We calculated the density and volume per atom of 14 crystals of space group Imm2 that contain phosphorus. The calculations used SevenNet-0 and were run in SevenNet 0.13.0. Unlike the other columns, the mean atomic mass was not calculated. It is taken from the formula.

```
crystal    density (g/cm³)  volume per atom (Å³)  mean atomic mass (u)
Ga5As4P                4.9                  23.1                 67.93
In3Sb2P                5.2                  33.0                103.16
Al2GaAsP2              3.3                  21.6                 43.43
GaIn4As4P              5.2                  27.6                 85.97
NbVP2                  5.8                  14.8                 51.45
GaIn2P3                4.4                  24.4                 65.38
In3As2P                5.1                  28.3                 87.55
Al3AsP2                2.8                  21.7                 36.30
Ta2AsP                11.5                  16.9                116.95
Ga3As2P                4.8                  22.7                 65.00
TiVP2                  4.6                  14.4                 40.19
Al3As2P                3.2                  22.6                 43.63
GaIn2As2P              5.1                  26.3                 80.03
Ga2InSb2P              5.1                  28.6                 88.13
```

In general, a higher mean atomic mass goes with a higher density. An exception to the trend: In3As2P has a higher mean atomic mass than NbVP2 (87.55 u against 51.45 u), but a lower density (5.1 g/cm³ against 5.8 g/cm³). The atoms of In3As2P are heavier than those of NbVP2. Still, In3As2P has the lower density. The reason is its volume per atom: 28.3 Å³ against 14.8 Å³. Only one element differs along Al3As2P 3.2 g/cm³, Ga3As2P 4.8 g/cm³, In3As2P 5.1 g/cm³, each time one row further down the group. Each step raises the density. The mean density is 3.1 g/cm³ for the 3 crystals that contain aluminium, and 5.6 g/cm³ for the others.